## Computed Young's modulus and elastic constant C12 for a set of crystals that contain aluminium

This table lists 8 crystals that contain aluminium together with their Young's modulus and elastic constant C12, each computed with LDA as implemented in VASP 6.6.1.

\begin{tabular}{lrrr}
\hline
crystal & structure & Young's modulus (GPa) & C12 (GPa) \\
\hline
GaAlSb2 & P-4m2 & 79 & 23.09 \\
Ba2TaAlO6 & P4/mmm & 300 & 112.54 \\
AlNi2W & Heusler & 156 & 236.15 \\
Al5AsP4 & R3m & 117 & 56.44 \\
YAlN2 & P-6m2 & 151 & 181.11 \\
AlGa4As3P2 & R3m & 120 & 49.37 \\
AlCuSeS & R3m & 82 & 69.98 \\
AlAs & Pa-3 & 112 & 46.72 \\
\hline
\end{tabular}

In broad terms, the elastic constant C12 tends to be higher where the Young's modulus is higher. Comparing AlGa4As3P2 with AlCuSeS illustrates a departure from the trend. With a Young's modulus of 120 GPa against 82 GPa, AlGa4As3P2 might be expected to follow the pattern, yet its elastic constant C12 of 49.37 GPa is lower than the 69.98 GPa found for AlCuSeS. The Young's modulus is highest for Ba2TaAlO6, at 300 GPa, and lowest for GaAlSb2, at 79 GPa.

It should be borne in mind that such calculations cannot show whether every crystal considered here can be made, and some are purely hypothetical.